**Calculated volume per atom and band gap for crystals that contain fluorine**

The table lists the volume per atom and band gap of 11 crystals that contain fluorine, calculated with r2SCAN in VASP 6.6.1.

| crystal | structure | volume per atom (Å³) | band gap (eV) |
|---|---|---|---|
| BaF2 | fluorite | 20.11 | 7.278 |
| KLiF2 | P4/mmm | 15.07 | 6.465 |
| Na4H3F | P4/mmm | 13.15 | 4.644 |
| BaLiTeF | P4/nmm | 24.75 | 3.064 |
| LaSeF | P6_3/mmc | 21.16 | 2.151 |
| BaCdAsF | P4/nmm | 23.45 | 1.305 |
| CaMgBiF | P4/nmm | 22.35 | 1.074 |
| CuPF4 | R-3m | 12.01 | 0.743 |
| BaZnAsF | P4/nmm | 21.40 | 0.581 |
| Ta2F | Fmmm | 16.00 | 0.000 |
| BaHgAsF | P4/nmm | 23.41 | 0.000 |

- For these crystals, knowing the band gap says little about the volume per atom.
- Down the group, the band gap does not change in one direction: BaZnAsF 0.581 eV, BaCdAsF 1.305 eV, BaHgAsF 0.000 eV.
- Mean band gap: 0.629 eV for the 3 crystals that contain arsenic, 3.177 eV for the others.